**Calculated transverse speed of sound, Poisson's ratio and elastic constant C33 for crystals that contain gallium**

For 10 crystals that contain gallium, transverse speed of sound, Poisson's ratio and elastic constant C33 were calculated with PET-MAD-S 1.6, using UPET. The results are collected below.

```
crystal	structure	transverse speed of sound (km/s)	Poisson's ratio	C33 (GPa)
Y2Sc5GaN8	P4/mmm	5.2	0.196	381.3
AlGa2AsP2	P3m1	3.4	0.245	152.9
Ga2SbP	P-4m2	2.7	0.245	97.5
Ga5InSb6	P3m1	2.2	0.261	95.6
AlGaInP3	I4mm	3.2	0.264	129.1
LuGaIn2	P4/mmm	1.9	0.271	94.9
SrAl2GaSi	P-3m1	2.6	0.317	92.9
GaIn2Sb2N	P3m1	1.9	0.331	112.0
Ga5GePb2	P3m1	1.5	0.359	89.5
Al3Ga3Cd2	P-4m2	1.5	0.410	96.3
```

The elastic constant C33 ranges from 89.5 GPa for Ga5GePb2 to 381.3 GPa for Y2Sc5GaN8. In general, the transverse speed of sound increases with the elastic constant C33, though not in every case. Al3Ga3Cd2 and SrAl2GaSi go against this. Al3Ga3Cd2 has the higher elastic constant C33 (96.3 GPa against 92.9 GPa), yet its transverse speed of sound, 1.5 km/s, is lower than that of SrAl2GaSi, 2.6 km/s.

These results do not establish that all of the crystals can be synthesized, and some exist only as calculated structures.